Using VASP at the r2SCAN+rVV10 level, we calculated the density and mean nearest-neighbour distance of 9 crystals of space group P-6m2. The table summarizes the results.

| crystal | density (g/cm³) | mean nearest-neighbour distance (Å) |
|---|---|---|
| TiNb | 6.59 | 2.878 |
| InTe | 5.60 | 2.816 |
| TiSnS4 | 3.87 | 2.526 |
| SiSn2C | 4.58 | 2.324 |
| GaP | 3.61 | 2.245 |
| ZrTiN2 | 6.45 | 2.190 |
| AlBAs2 | 3.27 | 2.179 |
| GaBAs2 | 4.19 | 2.170 |
| GaBP2 | 2.89 | 2.078 |

In most cases, the density is higher where the mean nearest-neighbour distance is larger. Compared with ZrTiN2, TiSnS4 has a larger mean nearest-neighbour distance, 2.526 Å against 2.190 Å, and nevertheless a lower density, 3.87 g/cm³ against 6.45 g/cm³. A further exception is GaP: its mean nearest-neighbour distance is larger than that of GaBAs2 (2.245 Å against 2.170 Å), yet its density is lower (3.61 g/cm³ against 4.19 g/cm³). With similar mean nearest-neighbour distances of 2.190 Å and 2.179 Å, ZrTiN2 and AlBAs2 still differ markedly in density: 6.45 g/cm³ against 3.27 g/cm³. Among these crystals, the mean nearest-neighbour distance of TiNb is largest, at 2.878 Å. That of GaBP2 is smallest, at 2.078 Å.